Here are the gap between filled and empty levels and maximum atomic spin moment of 15 point defects in crystals that contain aluminium. None of these values is taken from experiment: each comes from my own PBEsol calculation in GPAW. All structures were first relaxed with r2SCAN, and I used them as they were.

```
crystal      crystal structure                                      defect  gap between filled and empty levels (eV)  max. spin moment of an atom (μB)
Al4As3P                  P-43m                  Pb-doped, cell of 32 atoms                                      0.00                             0.092
AlCuO2                P6_3/mmc                  Fe-doped, cell of 32 atoms                                      0.00                             2.751
Al2Ru                     Fddd                                      25% Mn                                      0.00                             1.147
Al3Ga2In3N8                 Pm                                     6.25% C                                      0.00                             0.178
AlGa3O6                     R3                  Zn-doped, cell of 40 atoms                                      0.00                             0.107
Al2BP3                    P3m1                 B vacancy, cell of 23 atoms                                      0.07                             0.171
Al3Ga5N8                  P3m1  Ga vacancy (site 5 of 5), cell of 47 atoms                                      0.19                             0.277
Al3As2P                  I-4m2         Al-on-As antisite, cell of 30 atoms                                      0.00                             0.192
NaAlI4                    Pnma                  Mg-doped, cell of 24 atoms                                      0.28                             0.194
Al2O3                      R-3                   P-doped, cell of 40 atoms                                      0.75                             0.274
Al3GaP4                     Cm   P vacancy (site 2 of 4), cell of 31 atoms                                      0.00                             0.104
ScAl2GaN4                   Pm            N interstitial, cell of 33 atoms                                      0.39                             0.149
AlInCdTe4                  I-4                Cd vacancy, cell of 34 atoms                                      0.00                             0.000
ScAlN2                      Cm                  Ti-doped, cell of 24 atoms                                      0.12                             0.409
GaAlSb2                  I-42d                  Ti-doped, cell of 40 atoms                                      0.00                             0.709
```

The maximum atomic spin moment and the gap between filled and empty levels do not appear to be related in any clear way here.